## Computed values of minimum optical phonon frequency, lattice parameter a and density for crystals with the half-Heusler structure

For 9 crystals with the half-Heusler structure, the table gives the minimum optical phonon frequency, lattice parameter a and density as calculated with CHGNet 0.3.0 in the chgnet package.

| crystal | min. optical phonon at Γ (cm⁻¹) | a (Å) | density (g/cm³) |
|---|---|---|---|
| LiZnN | 253 | 4.925 | 4.80 |
| LiZnP | 168 | 5.732 | 3.64 |
| LiZnAs | 53 | 5.978 | 4.58 |
| CeSO | 76 | 6.111 | 5.48 |
| ScPtSb | 63 | 6.411 | 9.12 |
| GdPtSb | 85 | 6.662 | 10.65 |
| LuPtBi | 75 | 6.679 | 12.91 |
| YPtBi | 73 | 6.764 | 10.58 |
| LaPtBi | 81 | 6.968 | 10.66 |

On the whole, a larger lattice parameter a goes with a higher density. LiZnP and LiZnN depart from this pattern. The lattice parameter a is larger for LiZnP (5.732 Å) than for LiZnN (4.925 Å), yet the density of LiZnP, at 3.64 g/cm³, is lower than the 4.80 g/cm³ found for LiZnN. A mean density of 10.78 g/cm³ is found for the 5 crystals that contain platinum, compared with 4.62 g/cm³ for the rest.